# Effective electron mass, volume per atom and effective hole mass of crystals that contain sulfur, as calculated

What you see in the table are the effective electron mass, volume per atom and effective hole mass of 16 crystals that contain sulfur, calculated with PBE using VASP 6.6.1.

| crystal | electron mass (mₑ) | volume per atom (Å³) | hole mass (mₑ) |
|---|---|---|---|
| NaBiSO (I4_1md) | 0.394 | 19.73 | 0.31 |
| Mg5ZnHg2Se4S4 (P1) | 0.168 | 25.38 | 0.42 |
| NaBiSeS (I4_1md) | 0.123 | 25.56 | 0.16 |
| InTl2SbS4 (P-42m) | 0.407 | 30.23 | 0.65 |
| K3SbS4 (Cmc2_1) | 0.571 | 30.79 | 1.63 |
| Zn2CdHg2S5 (Imm2) | 0.080 | 23.85 | 0.22 |
| Be3Cd3Se2S4 (P3m1) | 0.207 | 20.97 | 0.53 |
| HfSnS4 (Pc) | 0.525 | 21.31 | 0.59 |
| Ge4SnTe4S (R3m) | 0.277 | 27.74 | 0.23 |
| Lu4S5O (Cm) | 0.468 | 21.03 | 0.49 |
| BaSr7Zn4S12 (Pm) | 0.510 | 24.48 | 0.71 |
| Zn3Cd4S7 (Imm2) | 0.138 | 23.40 | 0.40 |
| BaSrPb2S4O16 (Pm) | 1.166 | 14.15 | 2.15 |
| Mg2Pb3SeS4 (R3m) | 0.301 | 23.90 | 0.26 |
| NaNbS2 (P6_3/mmc) | 0.586 | 18.07 | 0.66 |
| MgZn2CdSe2S2 (P-42m) | 0.142 | 24.02 | 0.37 |

If you sort by effective electron mass, the effective hole mass tends to climb along with it. It is a tendency, not a strict rule. One pair that breaks the pattern is Ge4SnTe4S and Zn3Cd4S7. The effective electron mass of Ge4SnTe4S is 0.277 mₑ and that of Zn3Cd4S7 is 0.138 mₑ, yet the effective hole mass of Ge4SnTe4S, 0.23 mₑ, is smaller than the 0.40 mₑ of Zn3Cd4S7. If you scan the effective hole mass column, the top value belongs to BaSrPb2S4O16 with 2.15 mₑ and the bottom value to NaBiSeS with 0.16 mₑ.